The following 10 crystals that contain magnesium are listed with their volume per atom and shear modulus, as calculated in LAMMPS 22 Jul 2025 with rigid-ion Morse.

| crystal | volume per atom (Å³) | shear modulus (GPa) |
|---|---|---|
| MgSiO3 (R3c) | 8.9 | 93.3 |
| MgSiO3 (R32) | 9.1 | 75.2 |
| Mg4ZnO5 (I4/m) | 9.4 | 103.2 |
| MgTiO3 (R-3) | 10.6 | 78.9 |
| Mg2Zn3O5 (Cm) | 11.8 | 34.6 |
| Mg3Zn4O7 (Imm2) | 11.9 | 34.4 |
| MgTiO3 (C2/c) | 12.0 | 40.8 |
| MgCoO2 (P3m1) | 12.0 | 31.4 |
| MgO (zinc blende) | 12.1 | 30.0 |
| MgZrTiO5 (Cmc2_1) | 12.7 | 74.3 |

The shear modulus of Mg4ZnO5, 103.2 GPa, is the highest in the table. That of MgO, 30.0 GPa, is the lowest. Crystals with a higher shear modulus mostly have a smaller volume per atom. The tendency does not hold for MgZrTiO5 and Mg3Zn4O7. Although the shear modulus of MgZrTiO5 (74.3 GPa) is higher than that of Mg3Zn4O7 (34.4 GPa), its volume per atom (12.7 Å³) is larger than that of Mg3Zn4O7 (11.9 Å³). Similar shear modulus, different volume per atom: MgSiO3 (R32) (75.2 GPa, 9.1 Å³) and MgZrTiO5 (74.3 GPa, 12.7 Å³).